We calculated the ionisation energy, band gap and electron affinity of 12 films with (100) faces with HSE06 in VASP. The table gives the values.

| crystal | crystal structure | film | ionisation energy (eV) | band gap (eV) | electron affinity (eV) |
|---|---|---|---|---|---|
| Sr3SiO(100) | Pnma | 14.1 Å | 1.92 | 0.415 | 1.5 |
| Sr2MgSb2(100) | Cmc2_1 | 9.5 Å | 3.93 | 1.068 | 2.9 |
| LaZnPO(100) | P4/nmm | 12.0 Å | 4.17 | 1.951 | 2.2 |
| Ba2Cu2O3(100) | C2/m | 6.5 Å | 4.36 | 3.064 | 1.3 |
| Sr2ZnCu2S2O2(100) | I4/mmm | 7.9 Å | 4.74 | 1.880 | 2.9 |
| Zn2GaNO2(100) | Cmc2_1 | 9.6 Å | 6.29 | 2.897 | 3.4 |
| SrAlGaSe4(100) | P4/nbm | 3.8 Å | 6.37 | 3.375 | 3.0 |
| TeO2(100) | P4_12_12 | 7.3 Å | 6.54 | 4.237 | 2.3 |
| Mg2ZnCd2S5(100) | Imm2 | 8.0 Å | 6.74 | 3.293 | 3.5 |
| Ga2O3(100) | Pbcn | 14.7 Å | 7.56 | 4.094 | 3.5 |
| TaNO(100) | P2_1/c | 9.8 Å | 7.62 | 2.734 | 4.9 |
| ScHfTaO6(100) | P4_2nm | 9.6 Å | 8.86 | 5.286 | 3.6 |

The band gap ranged from 0.415 eV for Sr3SiO(100) to 5.286 eV for ScHfTaO6(100), so these two crystals had the smallest and the largest band gap in the set. The band gap and the ionisation energy mostly rose together: crystals with a larger band gap generally showed a higher ionisation energy.

Against this tendency, SrAlGaSe4(100) had a larger band gap than TaNO(100) (3.375 eV against 2.734 eV) but an ionisation energy that was lower (6.37 eV against 7.62 eV). A mean band gap of 1.684 eV was found for the 4 crystals that contain strontium, and one of 3.445 eV for all others.